The table below lists the density, minimum direct gap and volume per atom of 10 crystals that contain strontium, calculated with PBEsol in VASP. The mean atomic mass requires no calculation, since it is determined by the formula alone.

```
crystal             density (g/cm³)  mean atomic mass (u)  minimum direct gap (eV)  volume per atom (Å³)
SrZn4S5 (R-3m)                  4.8                  50.9                     0.38                  17.7
Sr3Ge2As4 (P2_1/c)              4.9                  78.6                     0.74                  26.9
SrCd4S5 (R-3m)                  5.5                  69.8                     0.79                  21.0
SrTiO3 (P6_3/mmc)               5.0                  36.7                     1.79                  12.2
SrTe2C2N2 (C2/c)                4.1                  56.4                     2.24                  23.0
Sr3Sn2O7 (I4/mmm)               6.0                  51.0                     2.63                  14.2
Sr2TeSeO6 (Pm)                  5.1                  47.8                     2.69                  15.7
SrSc2HfO6 (R32)                 6.0                  45.2                     2.84                  12.5
Sr2ZrSnO6 (P4/mbm)              5.9                  48.1                     2.99                  13.5
SrCO3 (R-3c)                    3.4                  29.5                     4.83                  14.3
```

The largest volume per atom in the table belongs to Sr3Ge2As4 (26.9 Å³), the smallest to SrTiO3 (12.2 Å³). Crystals with a higher mean atomic mass tend to have a larger volume per atom as well. The trend does not hold for Sr3Sn2O7 and Sr2TeSeO6. Although the mean atomic mass of Sr3Sn2O7 is higher, at 51.0 u compared with 47.8 u, its volume per atom is smaller: 14.2 Å³ against 15.7 Å³. Of the crystals in the table, 6 contain oxygen. Their mean volume per atom is 13.7 Å³, against 22.1 Å³ for the others. Calculations of this kind do not show whether all of these crystals can be made, and some of them exist only on paper.